### Crystals that contain selenium compared by Young's modulus, maximum zone-centre phonon frequency without LO shift and longitudinal speed of sound

This section collects Young's modulus, maximum zone-centre phonon frequency without LO shift and longitudinal speed of sound for 12 crystals that contain selenium. The values are results of Stillinger-Weber calculations carried out with LAMMPS. The mean atomic mass requires no calculation of the crystal. It is obtained from the formula alone.

\begin{tabular}{lrrrr}
\hline
crystal & Young's modulus (GPa) & max. phonon at Γ, no LO shift (cm⁻¹) & longitudinal speed of sound (km/s) & mean atomic mass (u) \\
\hline
Zn3CdSeS3 (Pm) & 89 & 452.4 & 5.2 & 60.46 \\
Zn6TeSe4S (P3m1) & 87 & 426.4 & 4.9 & 72.32 \\
Zn6Se5S (Cm) & 78 & 431.8 & 4.6 & 68.27 \\
Zn4HgSe2S3 (R3m) & 75 & 455.6 & 4.6 & 71.62 \\
Zn3Cd3Se5S (P3m1) & 83 & 419.9 & 4.4 & 80.02 \\
Zn3Hg2SeS4 (Imm2) & 63 & 447.5 & 4.2 & 80.45 \\
Cd4TeSeS2 (P3m1) & 77 & 356.3 & 4.2 & 90.04 \\
Zn2Cd3TeSe4 (Cm) & 75 & 314.4 & 4.1 & 91.15 \\
Cd4TeSe2S (Cm) & 74 & 356.3 & 4.0 & 95.91 \\
Cd3Hg2Se3S2 (R3m) & 73 & 360.6 & 3.8 & 103.94 \\
Cd2TeSe (R3m) & 62 & 241.5 & 3.7 & 107.85 \\
Hg4Se3S (P-43m) & 53 & 328.2 & 3.2 & 133.92 \\
\hline
\end{tabular}

- Among these crystals, Zn3CdSeS3 has the highest longitudinal speed of sound (5.2 km/s), while Hg4Se3S has the lowest (3.2 km/s).
- When the crystals are compared pairwise, the one with the higher longitudinal speed of sound mostly has the lower mean atomic mass.
- Not every pair follows the rule. For Zn6TeSe4S the longitudinal speed of sound is 4.9 km/s and for Zn6Se5S it is 4.6 km/s, yet the mean atomic mass of Zn6TeSe4S (72.32 u) is higher than that of Zn6Se5S (68.27 u).
- Among the entries, 7 contain zinc. Their mean longitudinal speed of sound is 4.6 km/s, compared with 3.8 km/s for the rest.